The table below lists the band gap, electron affinity and ionisation energy of 12 films that contain silicon, all calculated with PBE in VASP 6.6.1. The structures used here had previously been relaxed with PBEsol.

| crystal | crystal structure | film | band gap (eV) | electron affinity (eV) | ionisation energy (eV) |
|---|---|---|---|---|---|
| Si3Ge(100) | Fmm2 | 11.7 Å, H-capped | 0.81 | 3.7 | 4.5 |
| SiO2(001) | rutile | 5.4 Å | 4.31 | 3.6 | 7.9 |
| SiGe(010) | Ama2 | 22.2 Å, H-capped | 0.65 | 3.9 | 4.5 |
| Si2GeSn(11-20) | P3m1 | 4.0 Å, H-capped | 2.51 | 2.9 | 5.4 |
| SiC(110) | zinc blende | 20.0 Å, H-capped | 1.53 | 3.5 | 5.1 |
| SiTe2(110) | I-42d | 11.1 Å | 0.97 | 4.4 | 5.4 |
| SiGe3(11-20) | P3m1 | 11.9 Å, H-capped | 0.92 | 3.5 | 4.4 |
| CdSiN2(11-20) | R3m | 6.3 Å | 0.73 | 4.5 | 5.2 |
| Si3Ge2Sn(11-20) | P3m1 | 8.1 Å, H-capped | 1.19 | 3.4 | 4.6 |
| Si3Sn(010) | Fmm2 | 19.2 Å, H-capped | 0.39 | 3.9 | 4.3 |
| HfSiO4(110) | F-43m | 11.6 Å | 0.84 | 4.7 | 5.5 |
| SiGeO4(110) | I4_1md | 6.5 Å | 3.06 | 5.4 | 8.5 |

In terms of ionisation energy, the table spans from Si3Sn(010), at 4.3 eV, up to SiGeO4(110), at 8.5 eV. Crystals with a higher ionisation energy tend to have a larger band gap as well. An example of an exception is provided by HfSiO4(110) and SiC(110). The ionisation energy is higher for HfSiO4(110) (5.5 eV) than for SiC(110) (5.1 eV), but the band gap is smaller for HfSiO4(110), at 0.84 eV against 1.53 eV. The crystals Si2GeSn(11-20) and HfSiO4(110) have nearly the same ionisation energy, 5.4 eV and 5.5 eV, yet their band gaps differ clearly, at 2.51 eV and 0.84 eV. Averaged over the 3 crystals that contain oxygen, the ionisation energy is 7.3 eV, while the remaining crystals average 4.8 eV.